Computed change in volume per atom, distance to the site's neighbours and substitution energy for a set of yttrium-doped crystals

For 8 yttrium-doped crystals, the change in volume per atom, distance to the site's neighbours and substitution energy were calculated with SevenNet-l3i5 using SevenNet 0.13.0. The results are given in the table below.

```
crystal   crystal structure                     defect  change in volume (%)  mean distance to neighbours (Å)  substitution energy (eV)
Sc9ZrIn2             P4/mmm  Y-doped, cell of 24 atoms                 1.508                            3.271                       0.3
ZrNi5                 F-43m  Y-doped, cell of 24 atoms                 1.384                            2.859                       0.4
HfTiSi4                C2/m  Y-doped, cell of 36 atoms                 1.387                            2.842                       0.7
LaAlO3                 R-3c  Y-doped, cell of 40 atoms                -0.635                            2.669                       0.4
La2O3                  Ia-3  Y-doped, cell of 40 atoms                -1.121                            2.345                       0.0
Zr3TiO8               I-42m  Y-doped, cell of 24 atoms                 2.714                            2.292                       1.7
ZrO2               I4_1/amd  Y-doped, cell of 30 atoms                 2.203                            2.252                       1.9
Ta2O5                  Cmmm  Y-doped, cell of 28 atoms                 3.222                            2.244                       2.9
```

The change in volume per atom was largest for Y-doped Ta2O5 (3.222 %) and smallest for Y-doped La2O3 (-1.121 %). When the crystals were compared pairwise, the one with the higher substitution energy usually also had the larger change in volume per atom. For Y-doped ZrNi5 and Y-doped Sc9ZrIn2, the relation was reversed: Y-doped ZrNi5 had the higher substitution energy (0.4 eV, compared with 0.3 eV), yet its change in volume per atom (1.384 %) was smaller than that of Y-doped Sc9ZrIn2 (1.508 %).